For 7 crystals that contain antimony, the Fermi velocities have been calculated with MS2, using VASP. The results are collected in the table below. All calculations start from structures that had previously been relaxed with PBE. Unlike the other columns, the mean atomic mass was not calculated but derived from the formula.

| crystal | structure | mean Fermi velocity (×10⁵ m/s) | mean atomic mass (u) |
|---|---|---|---|
| HfHgSbN | P3m1 | 2.52 | 128.71 |
| ZrHgSbN | P3m1 | 3.18 | 106.90 |
| TaNbSbAs | Imm2 | 3.77 | 117.63 |
| AlNi2Sb | P4mm | 5.22 | 66.53 |
| BSbP2 | R3m | 5.58 | 48.63 |
| Mn2PbSb | P-6m2 | 6.08 | 109.71 |
| PdPtBiSb | P3m1 | 7.01 | 158.06 |

Within this set of crystals, the Fermi velocity gives no reliable indication of the mean atomic mass. The Fermi velocity ranges from 2.52 ×10⁵ m/s for HfHgSbN to 7.01 ×10⁵ m/s for PdPtBiSb.